The change in volume per atom and distance to the site's neighbours of 8 point defects in crystals that contain barium were calculated with r2SCAN in the unnamed code and are listed below.

```
crystal,crystal structure,defect,change in volume (%),mean distance to neighbours (Å)
BaAgBi,P6_3/mmc,"K-doped, cell of 24 atoms",0.120,3.720
Ba2MgGa7,P-4m2,10% La,-0.944,3.479
BaPdSiGe2,I4mm,"In-doped, cell of 25 atoms",1.664,2.741
BaScCuSe3,Cmcm,"Bi-doped, cell of 36 atoms",1.371,2.602
BaHfN2,P4/nmm,"Ge-doped, cell of 32 atoms",4.424,2.561
Ba2ZrO4,I4/mmm,"S-doped, cell of 35 atoms",4.149,2.474
BaBiO3,C2/m,25% As,-6.206,1.876
Ba3V2O8,R-3m,"Ti-doped, cell of 26 atoms",1.404,1.805
```

The distance to the site's neighbours does not follow the change in volume per atom in any clear way.